Tabulated are calculated mean nearest-neighbour distance and density (PET-OMat-S, UPET) for 16 crystals that contain hafnium. The mean atomic mass requires no calculation beyond the formula.

```
crystal             mean atomic mass (u)  mean nearest-neighbour distance (Å)  density (g/cm³)
HfTi2VO8 (C222)                       38                               1.9561              5.1
HfTiMo2O8 (Pmmm)                      46                               2.0284              6.4
LiHfTiBiO6 (F-43m)                    54                               2.1289              7.0
Hf2SnO6 (P-3m1)                       64                               2.1961              9.5
Hf3Nb2WN6 (Cmmm)                      82                               2.2078             12.2
Sr2HfTaO6 (P4/mmm)                    63                               2.2080              7.6
Hf2SN2 (P6_3/mmc)                     83                               2.2550              9.7
Zr3Hf3SiC2N3 (Cm)                     75                               2.2616              9.3
ZrHf2C3 (I4/mmm)                      81                               2.3198             10.5
Hf2NiPtSi4 (Pm)                       90                               2.5168             10.0
HfTiSe4 (Cmmm)                        90                               2.5669              6.1
ZrHf3Se8 (P2/m)                      105                               2.6410              6.8
KScHf2Se6 (Amm2)                      91                               2.6820              5.3
HfZnSb2 (R3m)                        122                               2.7354              6.3
Hf2NiRu (Cmmm)                       129                               2.7463             12.9
HfOs (CsCl type)                     184                               2.8212             17.7
```

The mean nearest-neighbour distance is largest for HfOs, at 2.8212 Å, and smallest for HfTi2VO8, at 1.9561 Å. Where the mean nearest-neighbour distance is larger, the mean atomic mass is usually higher too. The trend does not hold for Zr3Hf3SiC2N3 and Hf3Nb2WN6: with a larger mean nearest-neighbour distance (2.2616 Å against 2.2078 Å), Zr3Hf3SiC2N3 has a lower mean atomic mass (75 u against 82 u).